We consider 7 crystals of three elements. Their effective electron mass and band gap were computed in VASP at the BLYP level and are listed below. A prior relaxation with PBE provided the crystal structures. The mean atomic mass depends only on the formula. It is therefore not an outcome of the calculations.

| crystal | electron mass (mₑ) | mean atomic mass (u) | band gap (eV) |
|---|---|---|---|
| LiBiO3 (R-3c) | 0.550 | 52.8 | 0.559 |
| GaCuS2 (I-42d) | 0.123 | 49.3 | 0.674 |
| SiSn3O8 (Cmmm) | 0.215 | 42.7 | 1.152 |
| TiSiC2 (P6_3mc) | 0.727 | 25.0 | 1.263 |
| HfGeO4 (Cmmm) | 0.339 | 52.5 | 1.536 |
| Ti3Si3N8 (P-6) | 1.263 | 24.3 | 1.914 |
| LaScO3 (I4/mcm) | 1.028 | 46.4 | 3.459 |

Of all entries, LaScO3 has the largest band gap (3.459 eV). At the other end stands LiBiO3, with 0.559 eV. The band gap and the effective electron mass tend to rise together. Where the band gap is larger, the effective electron mass is mostly larger too. SiSn3O8 is an exception. Its band gap is larger than that of LiBiO3 (1.152 eV against 0.559 eV). Yet its effective electron mass, 0.215 mₑ, is smaller than that of LiBiO3, 0.550 mₑ.